This table gives calculated density and mean nearest-neighbour distance for 13 crystals that contain zirconium. The method is PBE+D3(BJ), and the calculations were done in GPAW. No calculation lies behind the mean atomic mass. It follows directly from the formula.

```
crystal     structure  density (g/cm³)  mean nearest-neighbour distance (Å)  mean atomic mass (u)
ZrW3Se8          Pmm2              8.5                               2.5558                   106
Zr3TiTe8         P2/m              6.8                               2.8336                   112
ZrHfSe4        P2_1/m              6.7                               2.6709                    98
ZrTe2            Pa-3              6.6                               2.8966                   115
ZrTe2        P6_3/mmc              6.6                               2.8993                   115
ZrHf2TeS5          Cm              5.9                               2.5627                    82
ZrHf3S8          P2/m              5.6                               2.5414                    74
Zr2TeSeS2          Pm              5.2                               2.6244                    76
ZrSn3Se3S5         P1              5.0                               2.5838                    70
ZrHfCl6          P312              4.2                               2.5105                    60
Mg2ZrGeO6        Pmm2              4.0                               1.9064                    31
ZrTiBr3Cl3       P31m              3.7                               2.5101                    61
ZrBr2Cl2           P2              3.6                               2.4711                    64
```

Among these crystals, ZrTe2 (P6_3/mmc) has the largest mean nearest-neighbour distance (2.8993 Å) and Mg2ZrGeO6 the smallest mean nearest-neighbour distance (1.9064 Å). In most pairs of crystals, the one with the larger mean nearest-neighbour distance also has the higher mean atomic mass. Zr2TeSeS2 and ZrW3Se8 go against this. Although Zr2TeSeS2 has the larger mean nearest-neighbour distance of the two (2.6244 Å and 2.5558 Å), its mean atomic mass of 76 u is lower than the 106 u of ZrW3Se8. With 2.5558 Å and 2.5838 Å, ZrW3Se8 and ZrSn3Se3S5 have almost equal mean nearest-neighbour distances. Their mean atomic masses, 106 u and 70 u, are clearly apart.